The table lists the distance to the site's neighbours and change in volume per atom of 12 point defects in crystals that contain oxygen. All values were calculated with CHGNet 0.3.0 in the chgnet package.

<table>
<tr><th>crystal</th><th>crystal structure</th><th>defect</th><th>mean distance to neighbours (Å)</th><th>change in volume (%)</th></tr>
<tr><td>VO2</td><td>P4_2/mnm</td><td>Cr-doped, cell of 24 atoms</td><td>1.998</td><td>-0.3</td></tr>
<tr><td>BeO</td><td>wurtzite</td><td>4.17% P</td><td>1.962</td><td>5.4</td></tr>
<tr><td>SnO2</td><td>P4_2/mnm</td><td>Ru-doped, cell of 24 atoms</td><td>2.028</td><td>-1.6</td></tr>
<tr><td>LaSc3B4O12</td><td>R32</td><td>12.5% Ge</td><td>1.762</td><td>2.5</td></tr>
<tr><td>RuWO4</td><td>Cmmm</td><td>6.25% N, −2% biaxial strain in the (010) plane</td><td>1.892</td><td>-0.3</td></tr>
<tr><td>CaMo2PbO8</td><td>I-4</td><td>6.25% Cl</td><td>2.482</td><td>5.8</td></tr>
<tr><td>Sr3Ti2O7</td><td>I4/mmm</td><td>7.14% N</td><td>1.962</td><td>0.3</td></tr>
<tr><td>BaCuO2</td><td>Cmcm</td><td>6.25% N</td><td>1.877</td><td>0.5</td></tr>
<tr><td>Ba2TiSnO6</td><td>Fm-3m</td><td>Ni-doped, cell of 40 atoms</td><td>2.136</td><td>-0.6</td></tr>
<tr><td>Ta2O5</td><td>Pmmn</td><td>25% Pt</td><td>1.996</td><td>-0.4</td></tr>
<tr><td>Al3GaO6</td><td>R3</td><td>Si-doped, cell of 40 atoms</td><td>1.855</td><td>-0.4</td></tr>
<tr><td>La2O3</td><td>P-3m1</td><td>16.7% P</td><td>2.923</td><td>15.6</td></tr>
</table>

The change in volume per atom is largest for La2O3 with 16.7% P, at 15.6 %, and smallest for Ru-doped SnO2, at -1.6 %. No clear trend links the distances to the site's neighbours to the changes in volume per atom in these data.